On the elastic constant C12 and volume per atom of crystals of space group F-43m that contain platinum

For 6 crystals of space group F-43m that contain platinum, the elastic constant C12 and volume per atom were calculated in SevenNet with SevenNet-l3i5, and the table collects the results.

| crystal | C12 (GPa) | volume per atom (Å³) |
|---|---|---|
| Cu2AuPt | 160 | 14.80 |
| CuPdPtSn | 157 | 15.99 |
| Fe2PtSn | 136 | 14.96 |
| CuAuPtSn | 126 | 17.03 |
| InCuPtSn | 117 | 18.42 |
| GdCdHgPt | 71 | 22.18 |

A larger volume per atom tended to go with a lower elastic constant C12. A counterexample was CuPdPtSn compared with Fe2PtSn. Its volume per atom of 15.99 Å³ exceeded the 14.96 Å³ of Fe2PtSn, but its elastic constant C12 of 157 GPa was higher than the 136 GPa of Fe2PtSn.